Table of calculated Poisson's ratio, Young's modulus, bulk modulus and formation energy for crystals of space group Pm-3m

The table below lists the Poisson's ratio, Young's modulus, bulk modulus and formation energy of 15 crystals of space group Pm-3m, calculated at the MACE-MPA-0 level with MACE 0.3.16.

| crystal | Poisson's ratio | Young's modulus (GPa) | bulk modulus (GPa) | formation energy (eV/atom) |
|---|---|---|---|---|
| Sc3SnB | 0.16 | 143.1 | 71 | -0.5911 |
| La4AsN3 | 0.26 | 140.4 | 96 | -1.1227 |
| YB6 | 0.36 | 137.3 | 168 | -0.4163 |
| Yb4SO3 | 0.30 | 122.3 | 102 | -2.7944 |
| LaNd3S4 | 0.30 | 100.7 | 82 | -2.0696 |
| Ba3EuO4 | 0.26 | 99.0 | 70 | -2.6149 |
| Ga3InAs4 | 0.30 | 83.8 | 69 | -0.0222 |
| Sr3PbO | 0.20 | 80.7 | 45 | -1.5191 |
| Al3InSe4 | 0.31 | 58.9 | 53 | -0.3928 |
| Mg3InB | 0.34 | 54.2 | 56 | 0.1689 |
| Nb15Al | 0.45 | 53.9 | 164 | -0.0351 |
| MgSn3Se4 | 0.32 | 52.0 | 48 | -0.5817 |
| Ba3PN | 0.27 | 51.7 | 37 | -0.5901 |
| Zn8Ag3Au5 | 0.42 | 49.1 | 106 | -0.1620 |
| Li8Cd4Pd3Sn | 0.36 | 36.3 | 43 | -0.3589 |

A higher formation energy is mostly found in crystals whose Poisson's ratio is also higher. For YB6 and Ga3InAs4 the tendency does not hold. With 0.36, the Poisson's ratio of YB6 is higher than the 0.30 of Ga3InAs4, yet its formation energy, -0.4163 eV/atom, is lower than -0.0222 eV/atom. A mean formation energy of -2.3095 eV/atom is found for the 3 crystals that contain oxygen, against -0.5145 eV/atom for the remaining crystals. The formation energy is highest for Mg3InB (0.1689 eV/atom) and lowest for Yb4SO3 (-2.7944 eV/atom).